### Minimum direct gap and surface energy of films that contain fluorine: calculated values

Using Quantum ESPRESSO 7.5 at the PBEsol level, the minimum direct gap and surface energy were worked out for 10 films that contain fluorine, as the table shows.

| crystal | crystal structure | film | minimum direct gap (eV) | surface energy (J/m²) |
|---|---|---|---|---|
| CsBrF6(11-20) | R-3 | 11.9 Å | 3.85 | 0.06 |
| NaTlGeF6(110) | F-43m | 11.7 Å | 5.27 | 0.23 |
| PbF2(111) | fluorite | 10.2 Å | 4.24 | 0.25 |
| Cs2InAgF6(110) | Fm-3m | 12.7 Å | 2.10 | 0.30 |
| KYF4(11-20) | R-3m | 7.9 Å | 6.49 | 0.40 |
| ZnCdF4(010) | Cmmm | 14.0 Å | 2.67 | 0.42 |
| NaZnF3(001) | Pnma | 10.8 Å | 3.75 | 0.50 |
| Cd2HgF6(100) | Immm | 7.7 Å | 2.04 | 0.51 |
| Li4NF(001) | I4_1/a | 9.8 Å | 1.10 | 0.79 |
| Al4N3F3(100) | C2 | 8.1 Å | 1.55 | 1.85 |

Broadly, the crystals with the larger minimum direct gaps were those with the lower surface energies. One exception was KYF4(11-20) compared with CsBrF6(11-20). Its minimum direct gap was larger, at 6.49 eV versus 3.85 eV, but its surface energy, at 0.40 J/m², was higher than the 0.06 J/m² of CsBrF6(11-20).

The comparison of NaZnF3(001) with Cs2InAgF6(110) turned up a further case. The minimum direct gap of NaZnF3(001) was larger (3.75 eV versus 2.10 eV), and yet the surface energy of NaZnF3(001) was higher (0.50 J/m² versus 0.30 J/m²). No crystal in the table exceeded the minimum direct gap of KYF4(11-20), which came to 6.49 eV, and none fell below the 1.10 eV of Li4NF(001).